The table below lists the ionisation energy, mean nearest-neighbour distance, electron affinity and band gap of 10 films with (001) faces, calculated with LDA in GPAW 26.7.0.

```
crystal,crystal structure,film,ionisation energy (eV),mean nearest-neighbour distance (Å),electron affinity (eV),band gap (eV)
FeS2(001),–,"8 Å, S at the surface",5.1,2.13,4.75,0.4
PbS(001),–,"15 Å, Pb at the surface",4.4,2.79,3.89,0.5
Ba2SrS3(001),–,"9 Å, Ba at the surface",3.8,2.95,2.04,1.8
SrS(001),rock salt,8.9 Å,4.7,2.93,2.41,2.3
SrCa2S3(001),–,"9 Å, Ca at the surface",5.3,2.83,2.93,2.3
BaSrSnO4(001),–,"13 Å, Sr at the surface",4.9,2.20,2.03,2.9
BaCO3(001),Pnma,8.9 Å,4.4,1.55,0.75,3.6
MgO(001),rock salt,8.3 Å,5.5,2.07,1.79,3.7
LiBr(001),rock salt,10.8 Å,6.7,2.59,1.83,4.9
RbF(001),rock salt,16.4 Å,6.1,2.71,0.89,5.2
```

There is a general trend for the band gap to fall as the electron affinity rises, although it does not hold for every crystal. LiBr(001) goes against the trend when set beside BaCO3(001). Its electron affinity is larger, 1.83 eV against 0.75 eV, while its band gap is larger, 4.9 eV against 3.6 eV. Of all the crystals in the table, FeS2(001) has the largest electron affinity (4.75 eV) and BaCO3(001) has the smallest electron affinity (0.75 eV).